Calculated densities of states near the Fermi level for crystals of space group P-3m1 that contain sulfur

For 9 crystals of space group P-3m1 that contain sulfur, the densities of states near the Fermi level were calculated with LDA in FLEUR MaX-R8.1 and collected in the table below. The crystal structures had been relaxed beforehand with PBE+D3(BJ). The mean atomic mass came from the formula alone and needed no calculation.

```
crystal	mean atomic mass (u)	DOS within 0.2 eV of the Fermi level (states/eV per atom)
ReTeS	115	0.663
ReSeS	99	0.628
TiTeS	69	0.627
LiW3S6	75	0.486
TiPb2Se2S4	83	0.478
Nb2SnS6	55	0.468
TaSnS4	71	0.318
NbSn2S6	58	0.265
TaSn2S6	68	0.235
```

The density of states near the Fermi level ranged from 0.235 states/eV per atom for TaSn2S6 to 0.663 states/eV per atom for ReTeS. Crystals with a higher density of states near the Fermi level tended to have a higher mean atomic mass as well. Not every crystal followed this tendency. TiTeS, with a density of states near the Fermi level of 0.627 states/eV per atom, had a higher density of states near the Fermi level than TiPb2Se2S4 (0.478 states/eV per atom), yet its mean atomic mass of 69 u was lower than the 83 u of TiPb2Se2S4. The density of states near the Fermi level was almost equal for ReSeS (0.628 states/eV per atom) and TiTeS (0.627 states/eV per atom), whereas the mean atomic mass was distinctly different (99 u and 69 u). A mean density of states near the Fermi level of 0.322 states/eV per atom was found for the 4 crystals that contain tin, compared with 0.576 states/eV per atom for the remainder.